## Results for crystals of space group P4/nmm: band gaps

For 11 crystals of space group P4/nmm, the band gaps were calculated with mBJ, using VASP 6.6.1. The results are collected in the following table. The atomic positions and cells had been relaxed with r2SCAN before the present calculations were made. The mean atomic mass was not a result of the calculations. It followed directly from the formula.

```
crystal     band gap (eV)  mean atomic mass (u)
Pb2TeS               0.81                143.51
CsCdP                1.24                 92.10
BiOF                 4.75                 81.33
RbCdP                1.57                 76.28
BaNaHfBiO6           2.69                 64.38
KCdP                 1.80                 60.83
KLaHfO4              4.32                 60.07
KLaGeO4              3.37                 44.95
NaMgAs               2.35                 40.74
KSrZrNbO6            1.85                 40.68
MoO3                 0.51                 35.99
```

Among the crystals of the table, BiOF had the largest band gap, at 4.75 eV, and MoO3 the smallest, at 0.51 eV. Across these crystals, the mean atomic mass did not follow the band gap in any recognisable way.